This page gives calculated net spin moment per atom and Fermi velocity for 12 crystals of two elements. The calculations were done in FLEUR at the PBE level. The crystal structures had been relaxed with LDA before these calculations.

```
crystal	structure	net moment per atom (μB)	mean Fermi velocity (×10⁵ m/s)
CoRu3	Cmmm	0.79	3.8
Co2Pd	CdI2 type	1.24	4.0
FePd	CsCl type	1.67	3.0
MnRh	CsCl type	2.01	4.4
DyAs	rock salt	2.47	0.3
Ce3Sn	Cu3Au type	0.52	1.6
MnSe	rock salt	2.08	5.8
ErAs	rock salt	1.37	0.4
Co3Pd	Pmm2	1.35	3.2
MnPd3	Cu3Au type	1.09	3.3
MnFe	CsCl type	1.48	3.2
FeRu	Cmmm	1.46	3.9
```

In this table the Fermi velocity and the net spin moment per atom do not seem to be related in any clear way. In terms of net spin moment per atom, Ce3Sn sits at the low end with 0.52 μB and DyAs at the high end with 2.47 μB.